The table below gathers 13 point defects in crystals that contain oxygen and gives their defect formation energy and maximum gap near the Fermi level, all calculated with PBE in the unnamed code.

\begin{tabular}{lrrrr}
\hline
crystal & crystal structure & defect & defect formation energy (eV) & max. gap near the Fermi level (eV) \\
\hline
LaAgO2 & P6\_3/mmc & La-on-Ag antisite, cell of 32 atoms & -1.6 & 2.11 \\
Li2MgMn3O8 & R-3m & F interstitial, cell of 29 atoms & 0.5 & 0.82 \\
WO3 & P6/mmm & O vacancy (site 2 of 2), cell of 23 atoms & 1.0 & 0.87 \\
TiVP4O14 & P1 & O interstitial, cell of 41 atoms & 2.0 & 1.58 \\
Mg2Zn5O7 & R3m & Zn-on-Mg antisite (site 1 of 2), cell of 42 atoms & 2.3 & 0.95 \\
ZnSb2O4 & P4\_2/mbc & O vacancy (next to 2 Sb and 1 Zn), cell of 27 atoms & 3.3 & 1.09 \\
SiGeSn2O8 & Cmm2 & O vacancy (site 3 of 4), cell of 23 atoms & 3.4 & 1.26 \\
Ba2BiSbCl2O4 & Amm2 & Cl vacancy (21-fold site), cell of 29 atoms & 4.1 & 2.35 \\
HfZn2SnO6 & R3 & Zn vacancy (site 2 of 2), cell of 39 atoms & 5.1 & 2.59 \\
Al3GaO6 & Cm & O vacancy (site 2 of 6), cell of 39 atoms & 6.1 & 2.75 \\
Gd2O3 & Ia-3 & O interstitial, cell of 41 atoms & 6.8 & 2.74 \\
LuYAl2O6 & Imm2 & Al vacancy, cell of 39 atoms & 12.0 & 4.47 \\
SnSiO4 & P-42\_1m & Si vacancy, cell of 23 atoms & 13.0 & 1.97 \\
\hline
\end{tabular}

As a rule, crystals with a higher defect formation energy here also have a larger maximum gap near the Fermi level, though the pattern is not without exceptions. The trend does not always hold. The Zn-on-Mg antisite in Mg2Zn5O7 has a higher defect formation energy than the La-on-Ag antisite in LaAgO2 (2.3 eV against −1.6 eV), yet its maximum gap near the Fermi level is smaller: 0.95 eV compared with 2.11 eV. The same kind of departure appears for the Si vacancy in SnSiO4 and the Zn vacancy in HfZn2SnO6. Here the Si vacancy in SnSiO4 is the crystal with the higher defect formation energy, at 13.0 eV rather than 5.1 eV, but its maximum gap near the Fermi level, 1.97 eV, is smaller than the 2.59 eV of the Zn vacancy in HfZn2SnO6. The La-on-Ag antisite in LaAgO2 has the lowest defect formation energy in the table (−1.6 eV), and the Si vacancy in SnSiO4 the highest (13.0 eV). Here the defects carry no charge, and their energies are calculated for exchange of atoms with the pure elements.